### Band gap and volume per atom of crystals that contain germanium

Calculated values of the band gap and volume per atom are reported for 12 crystals that contain germanium. All calculations were performed with GPAW 26.7.0 at the rSCAN level.

\begin{tabular}{lrrr}
\hline
crystal & structure & band gap (eV) & volume per atom (Å³) \\
\hline
GeS2 & I-42d & 2.92 & 23.98 \\
GeC & wurtzite & 2.72 & 11.92 \\
SiGe2 & P3m1 & 0.86 & 21.86 \\
SiGe & Imm2 & 0.75 & 21.41 \\
SiGe5 & P3m1 & 0.64 & 22.37 \\
TiGe & zinc blende & 0.41 & 24.58 \\
Mg2Ge & antifluorite & 0.40 & 21.58 \\
VWGe4 & Pmc2\_1 & 0.00 & 15.37 \\
LiMg2Ge & F-43m & 0.00 & 18.71 \\
GeSn & wurtzite & 0.00 & 28.68 \\
LiPd2Ge & Heusler & 0.00 & 13.71 \\
Si2GeC & P-4m2 & 0.00 & 15.11 \\
\hline
\end{tabular}

The band gaps are not ordered in any evident manner by the volumes per atom.